Using the unnamed code at the r2SCAN level, I obtained the effective electron mass and mean nearest-neighbour distance for 8 crystals that contain fluorine, as tabulated below. The mean atomic mass in the table is not a result of the calculations but follows directly from each formula.

| crystal | electron mass (mₑ) | mean atomic mass (u) | mean nearest-neighbour distance (Å) |
|---|---|---|---|
| Li6Si2SnF18 (P3) | 1.56 | 20.68 | 1.818 |
| Li6SiSn2F18 (P3) | 0.97 | 24.04 | 1.885 |
| Li2PbF6 (P321) | 0.96 | 37.23 | 1.997 |
| Li2GeF6 (P321) | 0.81 | 22.28 | 1.837 |
| Li2SnF6 (P321) | 0.77 | 27.40 | 1.961 |
| Li2SiF6 (P321) | 0.66 | 17.33 | 1.751 |
| SrCaF4 (P4/mmm) | 0.57 | 33.95 | 2.407 |
| CaF2 (fluorite) | 0.56 | 26.02 | 2.355 |

At the upper end of the mean nearest-neighbour distance values lies SrCaF4 with 2.407 Å. At the lower end lies Li2SiF6 with 1.751 Å. Crystals with a higher mean atomic mass tend to have a larger mean nearest-neighbour distance as well. An exception: Li2PbF6 has a higher mean atomic mass than SrCaF4 (37.23 u against 33.95 u), yet its mean nearest-neighbour distance of 1.997 Å is smaller than the 2.407 Å of SrCaF4. Along the series Li2SiF6 1.751 Å, Li2GeF6 1.837 Å, Li2SnF6 1.961 Å, Li2PbF6 1.997 Å, the mean nearest-neighbour distance rises at every step.